Using MACE 0.3.16 with MACE-MPA-0, the minimum optical phonon frequency, mean nearest-neighbour distance and maximum zone-centre phonon frequency without LO shift were calculated for 15 crystals of space group Pm, and the results are gathered in the table. The mean atomic mass is included for reference. It follows from the formula and is not an outcome of the calculations.

| crystal | min. optical phonon at Γ (cm⁻¹) | mean atomic mass (u) | mean nearest-neighbour distance (Å) | max. phonon at Γ, no LO shift (cm⁻¹) |
|---|---|---|---|---|
| CrCo2NiB4 | 143.2 | 33.97 | 1.969 | 699.7 |
| TiTa2NbV2C4 | 113.8 | 65.26 | 2.121 | 673.2 |
| Ta4NbCr3C4 | 71.0 | 85.06 | 2.054 | 638.1 |
| LaScInBiO6 | -66.7 | 60.37 | 2.143 | 613.4 |
| Y3Sc4InN8 | 98.9 | 42.09 | 2.290 | 613.3 |
| YSc2Ga3N6 | -159.1 | 39.34 | 2.103 | 587.0 |
| Ga6As4PN | 53.3 | 63.58 | 2.297 | 457.2 |
| Nb2W2Si7Ge | 125.5 | 68.56 | 2.617 | 376.8 |
| Ta2W2Si7Ge | 112.6 | 83.23 | 2.614 | 366.9 |
| CoNi3Si3Ge | 134.4 | 48.99 | 2.295 | 365.1 |
| Al4Ni3Pt | 97.2 | 59.89 | 2.446 | 362.9 |
| Pd3PtSi3Ge | 62.9 | 83.90 | 2.460 | 326.1 |
| ZrHfTi2S8 | 70.9 | 51.83 | 2.509 | 324.8 |
| ZrPd3Si2Ge2 | 72.3 | 76.49 | 2.547 | 276.1 |
| Co3Ni3Pd2 | 78.8 | 70.71 | 2.508 | 259.5 |

There is a general trend for the mean nearest-neighbour distance to be smaller where the maximum zone-centre phonon frequency without LO shift is higher. Still, there are departures from the trend, such as Nb2W2Si7Ge and Pd3PtSi3Ge. Here Nb2W2Si7Ge has the higher maximum zone-centre phonon frequency without LO shift, at 376.8 cm⁻¹ against 326.1 cm⁻¹, while its mean nearest-neighbour distance is larger, at 2.617 Å against 2.460 Å. Taken as a group, the 3 crystals that contain palladium show a mean maximum zone-centre phonon frequency without LO shift of 287.2 cm⁻¹. For the remaining crystals the mean is 506.5 cm⁻¹. The maximum zone-centre phonon frequency without LO shift spans from 259.5 cm⁻¹ for Co3Ni3Pd2 up to 699.7 cm⁻¹ for CrCo2NiB4. The phonon frequencies below follow the usual convention, with imaginary frequencies written as negative numbers. A structure with such a value is not stable in the form shown.